**Crystals of two elements: bulk moduli**

For 11 crystals of two elements, the bulk moduli were calculated with PBE0 using the unnamed plane-wave code, and the results are given below. The mean atomic mass was not a result of the calculations. It followed directly from the formula.

\begin{tabular}{lrrr}
\hline
crystal & structure & mean atomic mass (u) & bulk modulus (GPa) \\
\hline
RuAl & CsCl type & 64 & 227 \\
Be2C & antifluorite & 10 & 213 \\
CoAl & CsCl type & 43 & 205 \\
NiAl & CsCl type & 43 & 174 \\
InN & zinc blende & 64 & 145 \\
PtAl2 & fluorite & 83 & 140 \\
CuZn & CsCl type & 64 & 110 \\
LaSe & rock salt & 109 & 75 \\
AlSb & zinc blende & 74 & 57 \\
Na2O & antifluorite & 21 & 52 \\
Li2Se & antifluorite & 31 & 36 \\
\hline
\end{tabular}

At 227 GPa, RuAl showed the highest bulk modulus of the table. Li2Se showed the lowest bulk modulus, at 36 GPa. No clear relation between bulk modulus and mean atomic mass was seen in this table. Averaged over the 4 crystals that belong to the CsCl type, the bulk modulus was 179 GPa. For the remaining crystals the mean was 103 GPa.